## Table of electron affinity, ionisation energy and minimum direct gap for a set of single layers

For 11 single layers, the electron affinity, ionisation energy and minimum direct gap have been calculated with LDA, using GPAW 26.7.0. The results are collected in the table below. All calculations start from structures that had previously been relaxed with HSE06+D3.

```
crystal   electron affinity (eV)  ionisation energy (eV)  minimum direct gap (eV)
CaCl2O4                      1.4                     4.6                      3.3
AsSe2                        3.5                     5.2                      1.9
Al2Se5                       3.9                     5.4                      1.6
SiBiTe3                      4.0                     5.3                      1.7
Ga2SnI6                      4.0                     6.2                      2.3
SbSe2                        4.1                     5.1                      1.5
As2Te2S                      4.3                     5.1                      1.0
Sb2Te2Se                     4.5                     5.1                      0.8
InSiTe3                      4.6                     5.4                      0.8
InS                          4.8                     6.3                      1.7
PdPt3S8                      5.3                     6.5                      1.4
```

In general, the larger the minimum direct gap, the smaller the electron affinity, with some exceptions. This does not hold for InS and As2Te2S. The minimum direct gap is 1.7 eV for InS and 1.0 eV for As2Te2S, while the electron affinity is 4.8 eV and 4.3 eV, so the electron affinity of InS is larger. Averaged over the 4 crystals that contain tellurium, the minimum direct gap is 1.1 eV. For the remaining crystals the mean is 2.0 eV.